## Zinc-doped crystals: maximum gap near the Fermi level and substitution energy

We ran PBE in Quantum ESPRESSO 7.5 on 16 zinc-doped crystals. What came out is the maximum gap near the Fermi level and substitution energy you see in the table.

| crystal | crystal structure | defect | max. gap near the Fermi level (eV) | substitution energy (eV) |
|---|---|---|---|---|
| InAgS2 | I-42d | Zn-doped, cell of 32 atoms | 0.3 | -0.33 |
| Al2Ga2SiO8 | Cm | Zn-doped, cell of 26 atoms | 3.0 | 5.85 |
| Al7As4P3 | C2 | Zn-doped, cell of 28 atoms | 1.4 | 1.41 |
| AlInCu2O4 | P-3m1 | Zn-doped, cell of 32 atoms | 0.6 | 3.80 |
| ScGaCu2O4 | P-3m1 | Zn-doped, cell of 32 atoms | 1.5 | 1.49 |
| Mg2Al3GaO8 | C2/m | Zn-doped, cell of 28 atoms | 3.1 | 2.98 |
| Al4GaInN6 | P3m1 | Zn-doped, cell of 36 atoms | 1.5 | 4.20 |
| NaLiAl2O4 | Pc | Zn-doped, cell of 32 atoms | 2.9 | 3.54 |
| Al3SbAs2 | Imm2 | Zn-doped, cell of 30 atoms | 1.1 | 0.85 |
| RbAlF4 | P4/mbm | Zn-doped, cell of 24 atoms | 6.5 | 7.62 |
| AlB2P3 | P3m1 | Zn-doped, cell of 24 atoms | 0.5 | 0.30 |
| Tl2PdCl4 | P4/mmm | Zn-doped, cell of 28 atoms | 1.2 | 0.96 |
| Al5GaAs6 | P3m1 | Zn-doped, cell of 36 atoms | 0.9 | 1.16 |
| Al3GaIn2N6 | P31m | Zn-doped, cell of 36 atoms | 1.5 | 0.90 |
| Ga3InN4 | P-43m | Zn-doped, cell of 32 atoms | 1.0 | 0.89 |
| ScGaN2 | R-3m | Zn-doped, +1% biaxial strain in the (0001) plane, cell of 28 atoms | 1.6 | 1.45 |

Put the maximum gap near the Fermi level next to the substitution energy. Mostly, when one goes up, so does the other. Here's an exception. The maximum gap near the Fermi level of Zn-doped Al3GaIn2N6, 1.5 eV, is larger than the 0.6 eV of Zn-doped AlInCu2O4. Even so, the substitution energy of Zn-doped Al3GaIn2N6 is lower: 0.90 eV, where Zn-doped AlInCu2O4 has 3.80 eV. The substitution energy runs from -0.33 eV for Zn-doped InAgS2 up to 7.62 eV for Zn-doped RbAlF4.